The table lists the ionisation energy, electron affinity and band gap of 12 films that contain oxygen, calculated with PBE+D3 in GPAW. Relaxation of the structures was done first, with PBEsol.

```
crystal	crystal structure	film	ionisation energy (eV)	electron affinity (eV)	band gap (eV)
SiO2(001)	P4_12_12	8.8 Å	7.790	3.791	3.999
Sn3PbO8(100)	Cmmm	6.8 Å	7.516	6.529	0.988
Ga2O3(100)	C2/m	17.9 Å	7.019	4.735	2.284
BeO(001)	P4_2/mnm	12.1 Å	6.964	1.476	5.488
AgIO4(100)	I-42m	13.0 Å	6.535	6.213	0.322
GeTe2O6(010)	P2_1/c	10.3 Å	6.505	4.059	2.446
Lu2O3(0001)	P-3m1	11.3 Å	6.340	2.587	3.752
GaInO3(0001)	R-3	18.8 Å	6.301	4.600	1.701
Mg2ZnCdO4(11-20)	P3m1	8.3 Å	5.664	4.057	1.607
CdO(110)	zinc blende	5.4 Å	5.521	4.734	0.787
Al3Cu2AgO6(100)	C2/m	12.9 Å	5.463	5.014	0.449
Bi2SeO2(101)	I4/mmm	11.1 Å	4.566	3.177	1.389
```

Crystals with a larger band gap mostly have a smaller electron affinity. Compare Ga2O3(100) with Bi2SeO2(101): band gap 2.284 eV against 1.389 eV, electron affinity 4.735 eV against 3.177 eV. The band gap of Ga2O3(100) is larger, yet its electron affinity is larger. The largest band gap in the table belongs to BeO(001) (5.488 eV), the smallest to AgIO4(100) (0.322 eV).